## A comparison of mean nearest-neighbour distance and effective hole mass among crystals of space group C2/m

This screening covered 10 crystals of space group C2/m. Their mean nearest-neighbour distance and effective hole mass were computed with PBEsol in the unnamed code and are collected in the table. Some of the crystals considered here exist only on paper, and calculations like these do not show which of them can be made.

```
crystal      mean nearest-neighbour distance (Å)  hole mass (mₑ)
Ca2Mg4Te3S3                                 2.70           0.390
Y2Si2Se7                                    2.37           0.414
NaIn3Ag2S6                                  2.63           0.431
Cs3LaLu2S6                                  2.88           0.633
B2SbN3                                      1.56           0.824
Na2Al3AgO6                                  2.05           1.064
BaAuO2                                      2.18           1.131
SrCaO4                                      1.79           1.288
Cu2Ag2TeO6                                  1.99           2.226
K2WO4                                       2.03           3.073
```

Sorting the table by mean nearest-neighbour distance shows the effective hole mass mostly decreasing as the mean nearest-neighbour distance increases. The trend has exceptions. K2WO4 has a larger mean nearest-neighbour distance than B2SbN3 (2.03 Å against 1.56 Å), yet its effective hole mass, 3.073 mₑ, is larger than that of B2SbN3, 0.824 mₑ. The mean nearest-neighbour distance ranges from 1.56 Å for B2SbN3 to 2.88 Å for Cs3LaLu2S6.